Crystals of space group P312: volume per atom and longitudinal speed of sound

Listed here are 8 crystals of space group P312 together with their volume per atom and longitudinal speed of sound. The calculations used r2SCAN as implemented in the unnamed plane-wave code.

```
crystal   volume per atom (Å³)  longitudinal speed of sound (km/s)
BaNbSbO6                 15.81                                5.23
Al10WMo                  15.12                                7.47
SrMnSO6                  11.68                                7.16
NbAl10W                  15.54                                7.27
TiAl10W                  15.51                                7.07
TaAl10W                  15.50                                6.83
SrMnTeO6                 13.45                                6.01
SrMnSeO6                 12.52                                6.51
```

The volume per atom and the longitudinal speed of sound of these crystals vary independently, as far as the table shows. The 4 crystals that contain oxygen have a mean longitudinal speed of sound of 6.23 km/s, the others one of 7.16 km/s. The series SrMnSO6 7.16 km/s, SrMnSeO6 6.51 km/s, SrMnTeO6 6.01 km/s replaces one element by the next one down its group. The longitudinal speed of sound drops at each step. Of all entries, Al10WMo has the highest longitudinal speed of sound (7.47 km/s) and BaNbSbO6 the lowest (5.23 km/s).